## Surface energy and band gap of films with (010) faces that contain selenium

Collected below are 9 films with (010) faces that contain selenium and their surface energy and band gap, each value the result of an HSE06 calculation in VASP.

```
crystal	crystal structure	film	surface energy (J/m²)	band gap (eV)
Mg2CdSeS2(010)	Cmc2_1	10.7 Å	0.5	3.38
Mg2CdSe3(010)	Cc	12.7 Å	0.4	3.10
ZnGaAgSe3(010)	Cm	10.0 Å	0.3	2.33
SrAgBiSe3(010)	P2_1/m	10.4 Å	0.4	2.18
Mg6Se5S(010)	C2/m	17.2 Å	0.7	2.05
Cu2SiSeS2(010)	Imm2	16.5 Å	0.3	1.43
SnPb4TeSe4(010)	R3m	8.7 Å	0.2	1.42
Pb2TeSe(010)	C2/m	17.8 Å	0.3	1.26
Ag2SnTe2Se(010)	Cmc2_1	20.1 Å	0.1	0.88
```

Where the band gap is larger, the surface energy is mostly higher too. Mg2CdSe3(010) and Mg6Se5S(010) go against this tendency. Mg2CdSe3(010) has the larger band gap (3.10 eV against 2.05 eV), yet its surface energy is lower than that of Mg6Se5S(010): 0.4 J/m² compared with 0.7 J/m².